# Crystals with the zinc-blende structure: density and volume per atom

This table lists the density and volume per atom of 7 crystals with the zinc-blende structure. The values were calculated with r2SCAN+rVV10 in VASP 6.6.1.

```
crystal	density (g/cm³)	volume per atom (Å³)
YCl	3.490	29.58
TiGe	4.095	24.43
PbO	8.529	21.73
ZrC	5.226	16.40
BAs	5.215	13.65
BP	2.992	11.60
BN	3.502	5.88
```

I could not find a clear trend between the density and the volume per atom in this table. To find the density, we divide the mean atomic mass by the volume per atom. The mass is given in u and the volume in Å³. Multiplying by 1.6605 converts the result to g/cm³. Among these crystals, the volume per atom is largest for YCl, with 29.58 Å³. It is smallest for BN, with 5.88 Å³. YCl has a density of 3.490 g/cm³, and BN has 3.502 g/cm³. These are nearly the same. Their values of volume per atom, 29.58 Å³ and 5.88 Å³, are clearly different. A mean volume per atom of 10.38 Å³ is found for the 3 crystals that contain boron. The remaining crystals give a mean of 23.04 Å³.